For 8 crystals of space group P2_1/m, bulk modulus, longitudinal speed of sound, Young's modulus and transverse speed of sound were calculated with SevenNet-l3i5 using SevenNet. The results are listed below.

| crystal | bulk modulus (GPa) | longitudinal speed of sound (km/s) | Young's modulus (GPa) | transverse speed of sound (km/s) |
|---|---|---|---|---|
| ZrHfSe4 | 65 | 3.8 | 68.23 | 1.927 |
| ZrHfS4 | 72 | 4.7 | 92.11 | 2.571 |
| MgMnCo2Ag2 | 104 | 4.4 | 95.42 | 2.127 |
| ZrHfO4 | 137 | 4.9 | 107.98 | 2.218 |
| VCo2PtSi2 | 205 | 5.5 | 162.88 | 2.511 |
| FeCoB2 | 259 | 7.3 | 248.73 | 3.595 |
| MnCoB2 | 265 | 7.7 | 287.85 | 3.949 |
| YSc2N3 | 178 | 8.4 | 295.78 | 5.004 |

Crystals with a higher Young's modulus mostly have a higher longitudinal speed of sound as well. MgMnCo2Ag2 and ZrHfS4 run against this tendency. MgMnCo2Ag2 has the higher Young's modulus, 95.42 GPa against 92.11 GPa, yet its longitudinal speed of sound is lower: 4.4 km/s against 4.7 km/s.